Calculations with rSCAN in GPAW 26.7.0 were carried out for 16 crystals that contain platinum, and the resulting density of states near the Fermi level and Fermi velocity are tabulated below. The calculations were performed on structures previously relaxed with PBEsol. It should be kept in mind that the mean atomic mass depends only on the formula and is not a computed result.

| crystal | structure | DOS within 0.2 eV of the Fermi level (states/eV per atom) | mean atomic mass (u) | mean Fermi velocity (×10⁵ m/s) |
|---|---|---|---|---|
| CePt | Cmcm | 3.0 | 167.60 | 1.3 |
| CePt | CsCl type | 2.6 | 167.60 | 2.0 |
| NiPtIrRu | Pmmm | 1.5 | 136.77 | 3.2 |
| CePt | R-3m | 1.4 | 167.60 | 3.9 |
| TiPt | CsCl type | 1.3 | 121.47 | 4.1 |
| FeCoPt | P3m1 | 0.9 | 103.29 | 3.3 |
| LiLu2Pt | Heusler | 0.7 | 137.99 | 3.3 |
| ScPt3 | Cu3Au type | 0.7 | 157.55 | 4.1 |
| VPtSi | half-Heusler | 0.6 | 91.37 | 1.9 |
| FeAuPt2 | P4/mmm | 0.6 | 160.74 | 4.0 |
| TiPtN2 | R-3m | 0.6 | 67.74 | 4.1 |
| NiPtSi | half-Heusler | 0.6 | 93.95 | 7.2 |
| FeNiPt2 | P4/mmm | 0.6 | 126.17 | 4.6 |
| PtSi | wurtzite | 0.3 | 111.58 | 9.8 |
| Li3Pt | Fm-3m | 0.3 | 53.98 | 6.8 |
| NiPtSiGe | P4mm | 0.2 | 88.62 | 6.4 |

As a rule, though not without exceptions, the density of states near the Fermi level is lower for those crystals whose Fermi velocity is higher. An exception to this is found in TiPt and VPtSi. The Fermi velocity of TiPt is higher (4.1 ×10⁵ m/s against 1.9 ×10⁵ m/s), yet its density of states near the Fermi level is higher, at 1.3 states/eV per atom compared with 0.6 states/eV per atom. Of the crystals listed, CePt (Cmcm) has the highest density of states near the Fermi level (3.0 states/eV per atom), while NiPtSiGe has the lowest density of states near the Fermi level (0.2 states/eV per atom). Averaged over the 3 crystals that contain cerium, the density of states near the Fermi level comes to 2.3 states/eV per atom, against 0.7 states/eV per atom for the crystals that do not.